Here you will find 15 crystals that contain sulfur together with their density, bulk modulus and transverse speed of sound. Every value comes from a PET-OMat-S calculation run in UPET.

| crystal | density (g/cm³) | bulk modulus (GPa) | transverse speed of sound (km/s) |
|---|---|---|---|
| Na6ZnSe3S (P6_3mc) | 2.921 | 26.50 | 1.976 |
| Mg3Cd2TeS4 (R3m) | 3.519 | 48.18 | 2.217 |
| Pb4TeSeS2 (Cmmm) | 7.603 | 46.93 | 1.720 |
| Nb2Mo2SeS5 (Pm) | 5.749 | 80.16 | 3.014 |
| MgBe3SeS3 (R3m) | 2.744 | 73.04 | 3.784 |
| Cd3Hg2SeS4 (R3m) | 5.771 | 49.29 | 1.689 |
| ZnHg3Se3S (R3m) | 6.965 | 45.51 | 1.553 |
| Ag2HgSnSe2S2 (C2) | 5.786 | 44.99 | 1.569 |
| CdHgS2 (P-4m2) | 5.896 | 51.08 | 1.704 |
| MgS (rock salt) | 2.623 | 71.26 | 4.422 |
| Zn3HgSe2S2 (Cm) | 5.469 | 56.06 | 2.092 |
| TlAgTeS (P1) | 6.307 | 37.19 | 1.421 |
| Ge2SeS (R-3m) | 4.971 | 57.51 | 2.614 |
| Cs3La2LuS6 (C2/m) | 4.599 | 37.59 | 2.161 |
| Cu2AuAsS4 (P-42m) | 5.459 | 70.21 | 1.885 |

There is a general trend in the table for the transverse speed of sound to be lower where the density is higher. One exception is Nb2Mo2SeS5. Its density is higher than that of Na6ZnSe3S (5.749 g/cm³ against 2.921 g/cm³), yet its transverse speed of sound is higher (3.014 km/s against 1.976 km/s).